### Calculated density and lattice parameter a for crystals of space group C222

Here are 10 crystals of space group C222 with their density and lattice parameter a, calculated with SevenNet-0+D3(BJ) using SevenNet. Keep in mind that the mean atomic mass comes from the formula, not from the calculations. Keep in mind that some of these crystals exist only on paper, and the calculations say nothing about whether each one can be made.

| crystal | mean atomic mass (u) | density (g/cm³) | a (Å) |
|---|---|---|---|
| SiC2O6 | 16.46 | 2.740 | 4.424 |
| Si2CO6 | 18.24 | 2.584 | 4.922 |
| Ti2SiO6 | 24.42 | 2.279 | 5.628 |
| ZrSi2O6 | 27.04 | 2.573 | 5.188 |
| Ti2SnO6 | 34.49 | 2.720 | 5.790 |
| ZrHfSi2O8 | 37.82 | 5.401 | 5.317 |
| ZrHfTi2O8 | 41.12 | 5.260 | 5.535 |
| Zr2HfTiO8 | 44.73 | 5.398 | 5.606 |
| ZrHfGe2O8 | 45.25 | 5.940 | 5.490 |
| HfSn3O8 | 55.22 | 6.542 | 5.670 |

HfSn3O8 has the highest density in the table, at 6.542 g/cm³, and Ti2SiO6 the lowest, at 2.279 g/cm³. Where the mean atomic mass is higher, the density tends to be higher too.

ZrSi2O6 doesn't follow this. Its mean atomic mass is higher than that of SiC2O6 (27.04 u against 16.46 u), yet its density, 2.573 g/cm³, is lower than the 2.740 g/cm³ of SiC2O6. Volume per atom explains it: 17.45 Å³ for ZrSi2O6 against 9.97 Å³ for SiC2O6. Dividing the heavier mean mass of ZrSi2O6 by that larger volume still leaves it with the lower density. A mean density of 5.708 g/cm³ holds for the 5 crystals that contain hafnium, compared with 2.579 g/cm³ for the others.